The table lists the calculated maximum atomic spin moment and band gap of 7 crystals that contain manganese, obtained with mBJ in VASP. Structural relaxation was carried out beforehand with PBEsol. Unlike the other columns, the mean atomic mass follows directly from the formula.

```
crystal,structure,max. spin moment of an atom (μB),band gap (eV),mean atomic mass (u)
Mn2SeO,P-4m2,4.09,0.574,51
Mn2SeS,C2/m,4.24,1.240,55
Mn2SO,P2_1/m,4.28,1.220,39
MnCdCu4Si2Se8,Pm,4.31,1.100,69
Cs2MnF4,I4/mmm,4.60,4.856,57
K2MnF4,I4/mmm,4.62,5.355,30
Na2MnF4,I4/mmm,4.63,5.443,25
```

A larger maximum atomic spin moment mostly goes with a larger band gap. Compared with Mn2SeS, MnCdCu4Si2Se8 has the larger maximum atomic spin moment (4.31 μB against 4.24 μB), yet its band gap is smaller, at 1.100 eV against 1.240 eV. Na2MnF4 has the largest maximum atomic spin moment in the table (4.63 μB), and Mn2SeO has the smallest maximum atomic spin moment (4.09 μB). Averaged over the 3 crystals that contain fluorine, the maximum atomic spin moment is 4.62 μB. The remaining crystals average 4.23 μB.